**Calculated minimum direct gaps of crystals of space group F-43m**

This table contains calculated minimum direct gaps for 13 crystals of space group F-43m. Method: LAK. Program: VASP. All structures had been relaxed with PBEsol before these calculations. The mean atomic mass derives from the composition alone and was not part of the calculations.

| crystal | mean atomic mass (u) | minimum direct gap (eV) |
|---|---|---|
| ReTeS | 115.29 | 0.8 |
| Al2SbAs | 62.66 | 1.2 |
| LiLu4GaS8 | 73.79 | 1.3 |
| LiLu4InS8 | 77.01 | 1.7 |
| BaNaCeAsO6 | 47.14 | 2.1 |
| CaHfTiSnO6 | 48.11 | 3.1 |
| SrHfTiPbO6 | 61.72 | 3.3 |
| SrZrHfPbO6 | 66.05 | 3.9 |
| BaCaHfSnO6 | 57.06 | 4.8 |
| HfSiO4 | 45.10 | 4.9 |
| ZrSiO4 | 30.55 | 5.0 |
| TiSiO4 | 23.32 | 5.0 |
| BaSrZrSnO6 | 53.09 | 5.4 |

The minimum direct gap is largest for BaSrZrSnO6 (5.4 eV) and smallest for ReTeS (0.8 eV). Where the mean atomic mass is higher, the minimum direct gap is mostly smaller.

Against the trend, SrZrHfPbO6, although its mean atomic mass (66.05 u) is higher than that of BaNaCeAsO6 (47.14 u), has a minimum direct gap of 3.9 eV, which is larger than the 2.1 eV of BaNaCeAsO6. Mean atomic mass: 53.09 u (BaSrZrSnO6) against 45.10 u (HfSiO4). Minimum direct gap: 5.4 eV (BaSrZrSnO6) against 4.9 eV (HfSiO4). Here too the mean atomic mass of BaSrZrSnO6 is higher and its minimum direct gap is larger, contrary to the tendency. Averaged over the 9 crystals that contain oxygen, the minimum direct gap is 4.2 eV. Over the others it is 1.2 eV. The calculations say nothing about whether all of these crystals can be prepared. Some are purely hypothetical.